The following table gives calculated values of the mean nearest-neighbour distance and longitudinal speed of sound for 11 crystals that contain platinum. All calculations were carried out with PET-OMat-S in UPET.

```
crystal,mean nearest-neighbour distance (Å),longitudinal speed of sound (km/s)
FePtSiGe (P2_1),2.35,4.341
FeCoNi9Pt (P3m1),2.48,5.502
MnFeNi9Pt (Amm2),2.49,5.505
MnAl5Co2AuPt (Pm),2.53,4.935
Ta8Ni3Pt (I4_122),2.57,4.519
Ni2PdPt (R-3m),2.63,4.851
Cu3Pt (Cu3Au type),2.63,4.543
Fe3PdPt3 (R3),2.66,4.258
MnCoPt6 (P4/mmm),2.75,4.107
AlPtPb (Imma),2.76,3.134
SrPdPt (Imma),2.94,3.748
```

Among the crystals of the table, SrPdPt had the largest mean nearest-neighbour distance, at 2.94 Å, and FePtSiGe the smallest, at 2.35 Å. Where the mean nearest-neighbour distance was larger, the longitudinal speed of sound was mostly lower.

An exception was found in MnAl5Co2AuPt and FePtSiGe. Although the mean nearest-neighbour distance was larger for MnAl5Co2AuPt (2.53 Å) than for FePtSiGe (2.35 Å), the longitudinal speed of sound of MnAl5Co2AuPt was higher: 4.935 km/s against 4.341 km/s. The crystals MnCoPt6 and AlPtPb had nearly the same mean nearest-neighbour distance, 2.75 Å and 2.76 Å, but clearly different values of the longitudinal speed of sound: 4.107 km/s and 3.134 km/s.

Calculations of this kind did not show whether all of these crystals could be made, and some of them existed only on paper.